**How crystals of space group Pa-3 differ in density and mean nearest-neighbour distance**

Collected below are 7 crystals of space group Pa-3 and their density and mean nearest-neighbour distance, each value the result of a PBEsol calculation in VASP.

| crystal | density (g/cm³) | mean nearest-neighbour distance (Å) |
|---|---|---|
| PdSe2 | 7.5 | 2.49 |
| NbTe2 | 7.4 | 2.79 |
| HfO2 | 10.4 | 2.09 |
| RhTe2 | 8.9 | 2.65 |
| SnP2 | 4.8 | 2.32 |
| RhS2 | 6.1 | 2.30 |
| RhSe2 | 8.1 | 2.48 |

Whatever connection there may be between density and mean nearest-neighbour distance, it does not show up in these numbers. Looking at mean nearest-neighbour distance alone, NbTe2 leads with 2.79 Å, and HfO2 trails with 2.09 Å. In the series RhS2 2.30 Å, RhSe2 2.48 Å, RhTe2 2.65 Å, only one element changes, moving down its group, and the mean nearest-neighbour distance grows every time.